Calculated volume per atom and density for crystals of space group P4mm that contain oxygen

We calculated the volume per atom and density of 11 crystals of space group P4mm that contain oxygen with PET-MAD-S 1.6+D3(BJ), using UPET 0.3.1, and list them in the table. The mean atomic mass needs no calculation of the crystal, since it follows from the formula alone.

```
crystal,volume per atom (Å³),density (g/cm³),mean atomic mass (u)
CdPb3O4,18.78,8.8,100
PbTiO3,12.57,8.0,61
ZrTiPb2O6,13.55,8.0,65
Bi2BrClO2,19.69,7.9,94
Ba2TiSnO6,13.42,6.6,54
BaTiO3,12.77,6.1,47
K2TaNbO6,12.77,5.8,45
BaSrTi2O6,12.27,5.6,42
MgSn5O6,17.67,5.6,59
TiSnO3,13.06,5.5,43
SrTiO3,11.80,5.2,37
```

The mean atomic mass and the volume per atom largely go together: a higher mean atomic mass usually comes with a larger volume per atom. PbTiO3 and TiSnO3 provide a counterexample. The mean atomic mass of PbTiO3 is higher (61 u against 43 u), but the volume per atom of PbTiO3 is smaller (12.57 Å³ against 13.06 Å³).

The mean volume per atom is 12.78 Å³ for the 7 crystals that contain titanium and 17.23 Å³ for those that do not. Of the crystals in the table, Bi2BrClO2 has the largest volume per atom, at 19.69 Å³, while SrTiO3 has the smallest, at 11.80 Å³.